## Table of band gap, shear modulus and effective hole mass for crystals of space group Amm2

We consider 18 crystals of space group Amm2. Their band gap, shear modulus and effective hole mass were calculated with the unnamed code at the PBEsol level and are listed below.

```
crystal       band gap (eV)  shear modulus (GPa)  hole mass (mₑ)
Al4Sb3As              0.450                30.92            0.20
Al2In2SbP3            0.548                32.94            0.19
Al4As3P               1.191                41.07            0.26
NbGaPb2O6             2.075                44.78            0.54
Zn3CdS2O2             0.850                24.14            0.36
BaSrZn2S2O2           2.248                39.78            0.64
KNaY4Cu2S8            0.852                32.89            0.64
Al10GaInAs12          1.262                38.64            0.22
Al4AsP3               1.206                44.13            0.30
AlInB2P4              0.300                63.52            0.26
ZrTiAl4O10            3.189                87.74            1.09
NbInPb2O6             2.814                31.97            0.69
Ba2ZrGeO6             2.126                80.00            1.45
Cs2PtI3Cl             1.460                 5.32            2.30
BaNa3Sr2P3            1.186                28.05            0.31
Ga4As3P               0.697                45.57            0.10
YBi3Se2O4             1.452                36.93            0.50
MgZnCd2Te4            0.964                15.07            0.20
```

The largest effective hole mass is found for Cs2PtI3Cl and the smallest for Ga4As3P. On the whole, the crystals with the larger band gap are also those with the larger effective hole mass.

Not every pair follows this pattern. For Al10GaInAs12 the band gap is 1.262 eV and for Zn3CdS2O2 it is 0.850 eV, so Al10GaInAs12 has the larger band gap, yet the effective hole mass of Al10GaInAs12, 0.22 mₑ, is smaller than the 0.36 mₑ of Zn3CdS2O2. The tendency is also not followed by Al4AsP3 and KNaY4Cu2S8. In this pair it is Al4AsP3 that has the larger band gap, at 1.206 eV compared with 0.852 eV for KNaY4Cu2S8. Its effective hole mass, however, is smaller, amounting to 0.30 mₑ as against 0.64 mₑ. Cs2PtI3Cl and YBi3Se2O4 have nearly the same band gap (1.460 eV and 1.452 eV) but clearly different effective hole masses: 2.30 mₑ and 0.50 mₑ.